### Minimum direct gaps computed for crystals that contain magnesium

Using FLEUR MaX-R8.1 at the WC level, we obtain the minimum direct gaps for 19 crystals that contain magnesium. The table below summarizes them. A relaxation with PBEsol precedes these calculations and fixes the crystal structures. The formula of each crystal fixes its mean atomic mass, so this column is not a computed result.

```
crystal        structure  mean atomic mass (u)  minimum direct gap (eV)
MgBeHg2Te4          P3m1                118.11                    0.218
MgCdHgSe3           P3m1                 95.70                    0.180
MgZnTe2              R3m                 86.22                    1.268
CaMg2BiP            P3m1                 65.73                    0.634
Mg2AsI               R3m                 62.61                    0.682
SrMg2As2           P-3m1                 57.21                    1.516
MgScS2I            I-4m2                 52.06                    2.132
CaMgGe      half-Heusler                 45.67                    1.137
Mg3As2             P-3m1                 44.55                    0.910
Mg2SeS              P3m1                 39.91                    2.725
LaMgScO4            I4mm                 38.88                    2.892
Y2MgGeO6          P4/mmm                 37.07                    2.926
Mg2ZnCdO4             Pm                 36.30                    1.417
Mg2SnF6            P-62m                 31.26                    4.139
MgZnO2             P-4m2                 30.42                    1.901
Mg3Zn2O5            Immm                 28.37                    2.392
Mg2GeO4           spinel                 26.46                    3.239
MgO          zinc blende                 20.15                    3.494
MgH2              rutile                  8.77                    4.445
```

MgH2 shows the largest minimum direct gap in the table (4.445 eV), while MgCdHgSe3 shows the smallest (0.180 eV). Crystals with a larger minimum direct gap mostly have a lower mean atomic mass.

LaMgScO4 and MgZnO2 depart from the trend. With a minimum direct gap of 2.892 eV, LaMgScO4 exceeds MgZnO2 (1.901 eV), yet the mean atomic mass of LaMgScO4, 38.88 u, is higher than that of MgZnO2, 30.42 u. Another exception involves SrMg2As2 and Mg3As2. Although SrMg2As2 has the larger minimum direct gap of the two, 1.516 eV compared with 0.910 eV, its mean atomic mass (57.21 u) is higher than that of Mg3As2 (44.55 u). For the 3 crystals that contain arsenic, the minimum direct gap averages 1.036 eV. The remaining crystals average 2.196 eV. Whether every crystal considered here can be made lies beyond what such calculations show. A few exist only on paper.